Calculations with r2SCAN, run in the unnamed plane-wave code, supply the net spin moment per atom and density of states near the Fermi level of the 10 films that contain germanium in the table. Before these calculations, the crystal structures had been relaxed with PBEsol.

```
crystal              crystal structure                     film  net moment per atom (μB)  DOS within 0.2 eV of the Fermi level (states/eV per atom)
Hf2Mn5Pd3Ge5(10-10)                  –  10 Å, Hf at the surface                     1.137                                                       0.51
Co5Si3Ge2(100)                    C2/m                   17.9 Å                     0.256                                                       0.45
TiVGe4(110)                       F222                    8.5 Å                     0.208                                                       0.46
FeGe(001)                        P2_13                    6.9 Å                     1.044                                                       0.58
VCo6Ge6(10-11)                  P6/mmm                    3.7 Å                     0.762                                                       0.66
CoRuSiGe(100)                     P2_1                    9.2 Å                     0.108                                                       0.49
Fe6GeSn(0001)                        –   8 Å, Ge at the surface                     1.971                                                       0.86
Fe3Ge2(11-20)                    P-6m2                    5.9 Å                     1.430                                                       0.74
MnReGe2(001)                      P2_1                   14.4 Å                     0.610                                                       0.53
HfMnGe(10-10)                    P-62m                   22.6 Å                     0.909                                                       0.45
```

Crystals with a larger net spin moment per atom tend to have a higher density of states near the Fermi level as well. Compare Hf2Mn5Pd3Ge5(10-10) with VCo6Ge6(10-11): the net spin moment per atom of Hf2Mn5Pd3Ge5(10-10), 1.137 μB, exceeds that of VCo6Ge6(10-11), 0.762 μB, yet the density of states near the Fermi level of Hf2Mn5Pd3Ge5(10-10), 0.51 states/eV per atom, is lower than the 0.66 states/eV per atom of VCo6Ge6(10-11).